# Calculated Grüneisen parameter, longitudinal speed of sound and linear thermal expansion coefficient at 300 K of crystals with the rock-salt structure

Using VASP with PBE, we calculated the Grüneisen parameter, longitudinal speed of sound and linear thermal expansion coefficient at 300 K of 10 crystals with the rock-salt structure. Here are the numbers.

\begin{tabular}{lrrr}
\hline
crystal & Grüneisen parameter at 300 K & longitudinal speed of sound (km/s) & linear thermal expansion at 300 K (×10⁻⁶/K) \\
\hline
NaBr & 1.78 & 3.343 & 44.81 \\
CdO & 2.05 & 4.895 & 14.82 \\
SrS & 1.50 & 5.073 & 14.51 \\
ScSe & 2.10 & 5.176 & 16.61 \\
SrO & 1.71 & 5.707 & 14.34 \\
HfC & 1.63 & 6.218 & 5.71 \\
LiF & 1.76 & 7.190 & 34.49 \\
CaO & 1.62 & 7.895 & 12.80 \\
NbC & 2.05 & 8.595 & 6.32 \\
ScN & 1.83 & 9.796 & 8.43 \\
\hline
\end{tabular}

Crystals with a higher longitudinal speed of sound tend to have a smaller linear thermal expansion coefficient at 300 K, though not in every case. The trend does not hold for LiF and SrS. The longitudinal speed of sound is 7.190 km/s for LiF and 5.073 km/s for SrS, while the linear thermal expansion coefficient at 300 K is 34.49 ×10⁻⁶/K for LiF, which is larger than the 14.51 ×10⁻⁶/K of SrS. Looking at the longitudinal speed of sound, ScN comes out on top with 9.796 km/s, and NaBr comes last with 3.343 km/s.